**Calculated electron affinity, minimum direct gap and ionisation energy for films that contain calcium**

What this table holds is the electron affinity, minimum direct gap and ionisation energy of 7 films that contain calcium. None of it is measured: every value comes from HSEsol calculations run in VASP 6.6.1. The crystal structures were relaxed beforehand with PBE, and these calculations start from those structures.

```
crystal	crystal structure	film	electron affinity (eV)	minimum direct gap (eV)	ionisation energy (eV)
CaHfTeO2(100)	I4mm	7.6 Å	1.7	1.9	3.5
CaGa2P2(11-20)	P6_3/mmc	7.7 Å	3.4	1.0	4.0
CaMgSn2O6(0001)	–	10 Å, Ca at the surface	1.0	3.9	4.8
Sr3Ca2O5(001)	–	13 Å, Ca at the surface	1.3	4.1	5.3
CaMgS2(10-10)	R-3m	6.7 Å	3.0	2.7	5.7
CaTi2O5(010)	Pmmn	17.6 Å	3.4	4.9	7.8
CaV2O6(010)	C2/m	7.3 Å	4.0	4.4	8.4
```

CaV2O6(010) comes out with the highest ionisation energy in the table, 8.4 eV, while CaHfTeO2(100) has the lowest, 3.5 eV. The ionisation energy and the minimum direct gap go the same way on the whole, in that the higher the one, the larger the other, as a rule rather than without fail. Compare CaGa2P2(11-20) with CaHfTeO2(100). The ionisation energy is higher for CaGa2P2(11-20) (4.0 eV against 3.5 eV), but the minimum direct gap of CaGa2P2(11-20) is smaller (1.0 eV against 1.9 eV).